For 9 crystals of space group P4/mmm, maximum zone-centre phonon frequency without LO shift, minimum optical phonon frequency and density were calculated with MACE-MPA-0, using MACE. The table gives the results.

| crystal | max. phonon at Γ, no LO shift (cm⁻¹) | min. optical phonon at Γ (cm⁻¹) | density (g/cm³) |
|---|---|---|---|
| Ti4CuPd | 241.0 | 57.94 | 5.408 |
| BaZr3O6 | 733.6 | -205.30 | 5.694 |
| Zr2FePbO6 | 819.7 | -228.13 | 6.166 |
| La2VMnO6 | 575.0 | -86.36 | 6.433 |
| Ba3TiSn2O9 | 649.4 | -276.73 | 6.600 |
| BaGa2SnO6 | 677.6 | -170.25 | 6.668 |
| Ag3SeS2 | 181.9 | -88.49 | 6.992 |
| MgSn2PbO6 | 815.6 | -212.13 | 6.994 |
| LaTi2AuO6 | 685.4 | 28.96 | 7.276 |

Across these crystals, maximum zone-centre phonon frequency without LO shift does not follow density in any clear way. LaTi2AuO6 has the highest density in the table, 7.276 g/cm³. Ti4CuPd has the lowest, 5.408 g/cm³. Phonon frequencies below zero in the table are imaginary ones. Their presence means that this form of the structure is not stable. Calculations of this kind do not show whether all these crystals can be made. Some exist only on paper.